Crystals of space group I-42m: band gap and mean nearest-neighbour distance

We look at 14 crystals of space group I-42m. Their band gap and mean nearest-neighbour distance were calculated with r2SCAN. The code was the unnamed code.

| crystal | band gap (eV) | mean nearest-neighbour distance (Å) |
|---|---|---|
| Re3P | 0.0 | 2.42 |
| K2AlInTe4 | 1.7 | 2.92 |
| Th4As3PTe4 | 0.0 | 3.09 |
| CaLi2SiO4 | 6.2 | 1.81 |
| LaYAl2O6 | 4.2 | 2.00 |
| SrLaNb2O6 | 0.0 | 2.16 |
| Zr3HfSe8 | 0.9 | 2.63 |
| ZnAl2SiAs4 | 1.6 | 2.40 |
| YScAl2O6 | 3.5 | 1.94 |
| Mg2GaCuSe4 | 1.4 | 2.46 |
| TaCu3S4 | 0.8 | 2.29 |
| LuYAl2O6 | 4.4 | 1.96 |
| SrZrAl2O6 | 3.3 | 1.98 |
| LiAlCd2Se4 | 2.2 | 2.48 |

As a rule, a larger band gap comes with a smaller mean nearest-neighbour distance. The rule is not strict. K2AlInTe4 and SrLaNb2O6 are one exception. The band gap of K2AlInTe4 is larger (1.7 eV against 0.0 eV). But its mean nearest-neighbour distance is larger (2.92 Å against 2.16 Å). Th4As3PTe4 has the largest mean nearest-neighbour distance, at 3.09 Å. CaLi2SiO4 has the smallest, at 1.81 Å.